The table lists the calculated maximum atomic spin moment and gap between filled and empty levels of 9 point defects in crystals that contain oxygen, obtained with PBEsol0 in the unnamed code. Structures had previously been relaxed with r2SCAN.

| crystal | crystal structure | defect | max. spin moment of an atom (μB) | gap between filled and empty levels (eV) |
|---|---|---|---|---|
| Li2O | antifluorite | H-doped, cell of 48 atoms | 0.022 | 0.0 |
| ZrGeO4 | P4/nbm | In-doped, cell of 24 atoms | 0.137 | 0.0 |
| SiGeO4 | C2 | F interstitial, cell of 37 atoms | 0.511 | 3.2 |
| LuScSi2O7 | C2 | Cl-doped, cell of 33 atoms | 0.512 | 1.3 |
| Al3GaO6 | Cm | Cd-doped, cell of 40 atoms | 0.513 | 1.6 |
| ZnSiO3 | Imm2 | 8.33% N | 0.554 | 2.9 |
| MgO | rock salt | F interstitial, cell of 55 atoms | 0.661 | 4.4 |
| Cu2GeO4 | I4_1/amd | S-doped, cell of 28 atoms | 0.756 | 3.0 |
| CrFeO3 | R-3 | Fe-on-Cr antisite, cell of 40 atoms | 3.938 | 3.3 |

The gap between filled and empty levels broadly follows the maximum atomic spin moment: crystals whose maximum atomic spin moment is larger mostly have a larger gap between filled and empty levels. The tendency does not hold for Cd-doped Al3GaO6 and the F interstitial in SiGeO4: the maximum atomic spin moment of Cd-doped Al3GaO6 is larger (0.513 μB against 0.511 μB), while its gap between filled and empty levels is smaller (1.6 eV against 3.2 eV).